**Crystals that contain tantalum and their computed density and mean nearest-neighbour distance**

The table below lists density and mean nearest-neighbour distance for 9 crystals that contain tantalum, all calculated with PET-OMAD-S in UPET.

```
crystal  structure  density (g/cm³)  mean nearest-neighbour distance (Å)
Ta5Pt2W      P-4m2           18.454                                2.621
Ta3W2         Fmmm           17.981                                2.748
HfTa3        P-6m2           15.937                                2.962
Ta5MoN6       Pmm2           14.282                                2.201
TaGe2       P6_222           11.426                                2.651
TaNbC2        C2/c           11.253                                2.208
TaNbC2        Ama2           10.918                                2.252
Ta3WO8        C2/m           10.290                                1.996
TaVO5           Cm            5.751                                1.790
```

There is a clear tendency in the table for a higher density to come with a larger mean nearest-neighbour distance. Look at Ta5Pt2W and HfTa3 to see that the rule is not strict: Ta5Pt2W has a higher density (18.454 g/cm³ against 15.937 g/cm³), but a smaller mean nearest-neighbour distance (2.621 Å against 2.962 Å).

The same thing happens with Ta5MoN6 and TaNbC2 (Ama2). Here Ta5MoN6 has the higher density, 14.282 g/cm³ against 10.918 g/cm³, yet its mean nearest-neighbour distance is smaller: 2.201 Å for Ta5MoN6 and 2.252 Å for TaNbC2 (Ama2). The highest density in the table belongs to Ta5Pt2W (18.454 g/cm³), the lowest to TaVO5 (5.751 g/cm³). Averaged over the 3 crystals that contain tungsten, the density is 15.575 g/cm³, compared with 11.595 g/cm³ for the rest.